For 11 films with (110) faces, we collect here the band gap, ionisation energy and surface energy relative to the bulk and H2 as obtained from PBE calculations carried out in VASP.

| crystal | crystal structure | film | band gap (eV) | ionisation energy (eV) | surface energy against bulk and H2 (J/m²) |
|---|---|---|---|---|---|
| C(110) | diamond | 8.8 Å, H-capped | 2.120 | 3.13 | -0.808 |
| GeSn(110) | zinc blende | 10.8 Å, H-capped | 0.285 | 4.49 | 0.433 |
| SiGeSn2(110) | C2/m | 18.3 Å, H-capped | 0.294 | 4.54 | 0.446 |
| SiGe2Sn(110) | I-42d | 8.3 Å, H-capped | 1.006 | 4.59 | 0.325 |
| SnC(110) | zinc blende | 7.2 Å, H-capped | 2.030 | 4.61 | -0.237 |
| Si(110) | diamond | 13.6 Å, H-capped | 0.934 | 4.68 | 0.143 |
| SiGe(110) | zinc blende | 5.9 Å, H-capped | 1.545 | 4.74 | 0.229 |
| Ge5Sn(110) | C2/m | 7.9 Å, H-capped | 1.279 | 4.83 | 0.401 |
| SiSn(110) | zinc blende | 4.3 Å, H-capped | 1.887 | 5.01 | 0.269 |
| Si2Sn(110) | Imma | 5.8 Å, H-capped | 2.146 | 5.22 | 0.163 |
| SiC(110) | zinc blende | 4.6 Å, H-capped | 2.723 | 5.24 | -0.082 |

A larger band gap generally goes along with a lower surface energy relative to the bulk and H2 in this set. Among the departures from this tendency is SiSn(110). Its band gap of 1.887 eV exceeds the 0.934 eV of Si(110), whereas its surface energy relative to the bulk and H2 (0.269 J/m²) is higher than the 0.143 J/m² found for Si(110). At one end of the range stands SiGeSn2(110), with a surface energy relative to the bulk and H2 of 0.446 J/m², and at the other C(110), with -0.808 J/m². The crystals C(110) and Si2Sn(110) have nearly the same band gap, 2.120 eV and 2.146 eV, yet their surface energies relative to the bulk and H2 differ clearly, at -0.808 J/m² and 0.163 J/m². The mean surface energy relative to the bulk and H2 is -0.376 J/m² among the 3 crystals that contain carbon and 0.301 J/m² among the remaining ones.